**Table of maximum gap near the Fermi level, distance to the site's neighbours and change in volume per atom: point defects in crystals that contain silicon**

This memo covers 12 point defects in crystals that contain silicon. Their maximum gap near the Fermi level, distance to the site's neighbours and change in volume per atom were calculated with GPAW using PBEsol, and the results are tabulated below.

| crystal | crystal structure | defect | max. gap near the Fermi level (eV) | mean distance to neighbours (Å) | change in volume (%) |
|---|---|---|---|---|---|
| Si3Ge5 | Cm | In-doped, cell of 32 atoms | 0.23 | 2.5604 | 1.7 |
| Si11Ge | Pmm2 | P-doped, cell of 24 atoms | 0.24 | 2.3390 | −1.1 |
| SiGe5C6 | P31m | 6.67% Al | 0.30 | 2.0064 | 0.1 |
| Si5Ge | Imm2 | 4% As | 0.49 | 2.4288 | 0.0 |
| Si5SnC6 | Cm | Ga-doped, cell of 24 atoms | 0.97 | 2.0193 | 1.8 |
| CsSi | I4_1/acd | K-doped, cell of 32 atoms | 1.10 | 3.7548 | −1.0 |
| MgSiAs2 | I-42d | Sn-doped, cell of 32 atoms | 1.12 | 2.5944 | 2.0 |
| Mg2SiSnN4 | I-4 | 25% In, +3% biaxial strain in the (001) plane | 1.34 | 2.2520 | 4.1 |
| SiC | P6_3mc | Bi-doped, cell of 48 atoms | 1.49 | 2.1401 | 2.6 |
| Si5GeN8 | I-4 | S-doped, cell of 28 atoms | 1.58 | 2.2032 | 4.6 |
| Si3GeO8 | C2 | Ag-doped, cell of 24 atoms | 1.96 | 1.9450 | 1.6 |
| Si2GeN4 | Cc | 12.5% B | 3.13 | 1.5961 | −2.6 |

Comparing change in volume per atom with maximum gap near the Fermi level across the table shows no obvious pattern.